For 11 crystals that contain hydrogen we have calculated the volume per atom and net spin moment per atom with PBEsol, using GPAW 26.7.0, and the results are collected in the following table. The mean atomic mass in the table is not a result of the calculations. It follows directly from the formula.

```
crystal	mean atomic mass (u)	volume per atom (Å³)	net moment per atom (μB)
TiCdH3F3 (Pmmm)	27.54	15.0	0.05
CuPb2H4BrClO4 (P4mm)	50.87	14.9	0.08
CuPb2H4Cl2O4 (P4mm)	47.45	14.3	0.08
SrLiTiH6 (F-43m)	16.50	12.1	0.11
CaTiCuH6 (F-43m)	17.50	10.6	0.12
FeH2SO5 (C2/c)	18.88	10.1	0.44
NaMnH4 (Cmmm)	13.66	9.8	0.47
AlFe3H (Pm-3m)	39.11	9.7	1.22
ZrFeH2 (Cmmm)	37.27	8.6	0.10
CoNiH2 (P4/mmm)	29.91	6.2	0.31
Co3NiH4 (Pm-3m)	29.94	6.2	0.43
```

The volume per atom of NaMnH4 (9.8 Å³) is close to that of AlFe3H (9.7 Å³). Their net spin moment per atom, however, differs clearly, 0.47 μB against 1.22 μB. Crystals with a larger volume per atom tend to have a smaller net spin moment per atom, though the rule is not without exceptions. FeH2SO5 is an exception: its volume per atom is larger than that of ZrFeH2 (10.1 Å³ against 8.6 Å³), yet its net spin moment per atom is larger, 0.44 μB against 0.10 μB. The same kind of exception appears when NaMnH4 is set beside CoNiH2. Here NaMnH4 has the larger volume per atom (9.8 Å³, compared with 6.2 Å³), and yet its net spin moment per atom is larger (0.47 μB, compared with 0.31 μB). The 3 crystals that contain copper have a mean volume per atom of 13.3 Å³, the others one of 9.7 Å³.